We start with 14 crystals of two elements. Their volume per atom and density were calculated with BLYP in VASP, and the table shows the results. The mean atomic mass, by contrast, is not a result of the calculations. It can be found from the formula.

| crystal | structure | mean atomic mass (u) | volume per atom (Å³) | density (g/cm³) |
|---|---|---|---|---|
| CoO | CsCl type | 37.47 | 9.3 | 6.7 |
| Re2C | P6_3/mmc | 128.14 | 12.2 | 17.4 |
| WSi2 | I4/mmm | 80.00 | 14.4 | 9.2 |
| CaO | rock salt | 28.04 | 14.5 | 3.2 |
| AgRh | WC type | 105.39 | 16.9 | 10.4 |
| GaAs | wurtzite | 72.32 | 25.3 | 4.8 |
| AuW | zinc blende | 190.41 | 26.0 | 12.2 |
| YHg | CsCl type | 144.75 | 27.2 | 8.8 |
| CdS | zinc blende | 72.23 | 27.6 | 4.3 |
| CdS | wurtzite | 72.23 | 27.7 | 4.3 |
| MgTe2 | P4/mmm | 93.17 | 32.7 | 4.7 |
| KBr | CsCl type | 59.50 | 35.1 | 2.8 |
| TlBi2 | P6/mmm | 207.45 | 35.8 | 9.6 |
| NaI | rock salt | 74.95 | 37.0 | 3.4 |

At one end of the range is Re2C, whose density is highest in the table at 17.4 g/cm³, and at the other end is KBr, whose density is lowest, at 2.8 g/cm³. Crystals with a higher mean atomic mass tend to have a higher density as well, although the trend is not strict. One exception is worth pointing out: NaI has a higher mean atomic mass than CoO (74.95 u against 37.47 u), but its density is lower, 3.4 g/cm³ compared with 6.7 g/cm³. Even with heavier atoms, NaI ends up less dense than CoO. Its volume per atom is 37.0 Å³, compared with 9.3 Å³ for CoO. As density is the ratio of mean atomic mass to volume per atom, the larger volume of NaI explains the result.

Volumes calculated with BLYP tend to be slightly larger than measured ones. As a result, the densities come out slightly too low.